### Crystals of the WC type, calculated Fermi velocity and density of states near the Fermi level

Quantum ESPRESSO calculations with PBE give the Fermi velocity and density of states near the Fermi level listed here for 9 crystals of the WC type. All geometries come from an earlier relaxation with PBEsol. Mean atomic mass is fixed by the formula, so it is not a result of these calculations.

```
crystal,mean atomic mass (u),mean Fermi velocity (×10⁵ m/s),DOS within 0.2 eV of the Fermi level (states/eV per atom)
TiCo,53.4,2.23,1.345
CoCu,61.2,3.20,0.998
CrN,33.0,3.45,0.672
MoP,63.5,6.27,0.386
AuPt,196.0,7.42,0.493
LiPd,56.7,7.50,0.321
InAg,111.3,11.29,0.282
CdHg,156.5,12.13,0.313
BP,20.9,15.14,0.298
```

Crystals with a higher density of states near the Fermi level mostly have a lower Fermi velocity. The trend fails for AuPt against MoP. Density of states near the Fermi level: 0.493 states/eV per atom and 0.386 states/eV per atom. Fermi velocity: 7.42 ×10⁵ m/s and 6.27 ×10⁵ m/s. So AuPt has the higher density of states near the Fermi level, yet its Fermi velocity is higher. The density of states near the Fermi level is highest for TiCo, at 1.345 states/eV per atom, and lowest for InAg, at 0.282 states/eV per atom.